**Survey of point defects in crystals that contain arsenic: distance to the site's neighbours and change in volume per atom**

Below are 9 point defects in crystals that contain arsenic with their distance to the site's neighbours and change in volume per atom. Every value comes from a PBE calculation in the unnamed code.

<table>
<tr><th>crystal</th><th>crystal structure</th><th>defect</th><th>mean distance to neighbours (Å)</th><th>change in volume (%)</th></tr>
<tr><td>RbZn4As3</td><td>P4/mmm</td><td>25% Ga</td><td>2.61</td><td>3.940</td></tr>
<tr><td>Al2GaInAsP3</td><td>Cm</td><td>Cd-doped, cell of 48 atoms</td><td>2.56</td><td>0.818</td></tr>
<tr><td>AlGaSbAs</td><td>R3m</td><td>Ge-doped, +0.8% biaxial strain in the (0001) plane, cell of 28 atoms</td><td>2.50</td><td>0.393</td></tr>
<tr><td>GaInAsP</td><td>Cm</td><td>11.1% Si</td><td>2.51</td><td>0.209</td></tr>
<tr><td>Cs6InAs3</td><td>P2_1/m</td><td>Hg-doped, cell of 40 atoms</td><td>2.71</td><td>−0.024</td></tr>
<tr><td>In5As2P3</td><td>Cm</td><td>16.7% Si</td><td>2.59</td><td>−0.304</td></tr>
<tr><td>SrAuAs</td><td>Cmcm</td><td>Si-doped, +3% biaxial strain in the (10-10) plane, cell of 24 atoms</td><td>2.47</td><td>−0.983</td></tr>
<tr><td>Cd2Sn2AsP3</td><td>C2</td><td>Zn-doped, cell of 32 atoms</td><td>2.47</td><td>−1.434</td></tr>
<tr><td>GaAlAs2</td><td>R3m</td><td>Be-doped, cell of 28 atoms</td><td>2.29</td><td>−2.106</td></tr>
</table>

The distance to the site's neighbours ranges from 2.29 Å for Be-doped GaAlAs2 to 2.71 Å for Hg-doped Cs6InAs3. There is a tendency for the distance to the site's neighbours to be larger in crystals whose change in volume per atom is larger. Compare Cd-doped Al2GaInAsP3 with Hg-doped Cs6InAs3: a larger change in volume per atom for Cd-doped Al2GaInAsP3 (0.818 % against −0.024 %) comes with a smaller distance to the site's neighbours (2.56 Å against 2.71 Å). A mean distance to the site's neighbours of 2.59 Å holds for the 4 crystals that contain indium, against 2.47 Å for the rest.